Calculated formation energy and volume per atom, crystals that contain copper

The following table holds formation energy and volume per atom of 8 crystals that contain copper, as computed with MS2 in GPAW 26.7.0. The mean atomic mass is not a calculated result. It follows directly from the formula.

```
crystal	structure	mean atomic mass (u)	formation energy (eV/atom)	volume per atom (Å³)
CuAgBr2	P-4m2	82.81	-0.2106	26.10
BaCuAs	P-6m2	91.93	-0.7627	24.68
CuBr	zinc blende	71.72	-0.1603	22.67
Y2ZnCu	Heusler	76.68	-0.2785	21.43
CuInS2	P-4m2	60.62	-0.4785	21.25
GaCuS2	P6_3/mmc	49.35	-0.3738	19.31
CuBiNF	P3m1	76.38	-0.0590	16.52
Cu2C	antifluorite	46.37	1.0050	9.99
```

The volume per atom spans from 9.99 Å³ for Cu2C to 26.10 Å³ for CuAgBr2. The volume per atom and the mean atomic mass tend to rise together here: a larger volume per atom usually comes with a higher mean atomic mass. Compare CuInS2 with CuBiNF: the volume per atom of CuInS2 is larger (21.25 Å³ against 16.52 Å³), and still its mean atomic mass is lower, at 60.62 u against 76.38 u.